### Fermi velocity and density of states near the Fermi level of crystals that contain silicon

The workflow computed Fermi velocity and density of states near the Fermi level for 11 crystals that contain silicon. It used PBE as the method and FLEUR as the program. The results are collected in the following table. The chemical formula alone gives the mean atomic mass. It is listed for reference, not as a calculated result.

\begin{tabular}{lrrr}
\hline
crystal & mean Fermi velocity (×10⁵ m/s) & DOS within 0.2 eV of the Fermi level (states/eV per atom) & mean atomic mass (u) \\
\hline
MnCo2Si (Heusler) & 5.072 & 0.31 & 50.22 \\
PtSi (wurtzite) & 9.198 & 0.33 & 111.58 \\
ZrTiSi2 (Pmm2) & 4.239 & 0.53 & 48.82 \\
PdSi (rock salt) & 9.380 & 0.54 & 67.25 \\
LuSi2 (P6/mmm) & 6.891 & 0.55 & 77.05 \\
Ta2Si (antifluorite) & 5.529 & 0.66 & 129.99 \\
MnNi2Si (Heusler) & 3.943 & 0.69 & 50.10 \\
MoSiC2 (P-4m2) & 3.757 & 0.69 & 37.01 \\
TaWSiC (R3m) & 4.148 & 0.72 & 101.22 \\
WSi2 (fluorite) & 4.859 & 0.76 & 80.00 \\
NbNiSi (half-Heusler) & 3.049 & 0.96 & 59.89 \\
\hline
\end{tabular}

The highest density of states near the Fermi level in the table is that of NbNiSi, 0.96 states/eV per atom. The lowest is that of MnCo2Si, 0.31 states/eV per atom. As a rule, the density of states near the Fermi level is lower in crystals whose Fermi velocity is higher. PdSi and MnCo2Si are an example of an exception. Although the Fermi velocity of PdSi is higher, at 9.380 ×10⁵ m/s against 5.072 ×10⁵ m/s, its density of states near the Fermi level is higher, at 0.54 states/eV per atom against 0.31 states/eV per atom.